**Crystals that contain barium: calculated mean nearest-neighbour distance and density**

Below we give the mean nearest-neighbour distance and density for 7 crystals that contain barium, as calculated with PET-OMat-S in UPET 0.3.1. We derive the mean atomic mass from each formula, independently of the calculations.

```
crystal	structure	mean nearest-neighbour distance (Å)	mean atomic mass (u)	density (g/cm³)
Ba2SrTi3O9	Cmm2	2.08	43.3	5.5
BaSn2PbO6	Fm-3m	2.25	67.8	7.8
BaSrTiVO6	Pmmm	2.14	42.0	5.6
BaSi2	P6/mmm	2.77	64.5	4.2
Ba2CaWO6	Fm-3m	2.20	59.5	6.4
BaSrMgTeO6	F-43m	2.15	47.3	5.8
BaCaTi2O6	Pm	2.02	36.9	4.8
```

The table spans mean nearest-neighbour distance values between 2.02 Å, for BaCaTi2O6, and 2.77 Å, for BaSi2. The mean atomic mass and the mean nearest-neighbour distance follow a common trend: where the mean atomic mass is higher, the mean nearest-neighbour distance is usually larger too. One exception is Ba2SrTi3O9: its mean atomic mass is higher than that of BaSrTiVO6 (43.3 u against 42.0 u), yet its mean nearest-neighbour distance is smaller (2.08 Å against 2.14 Å).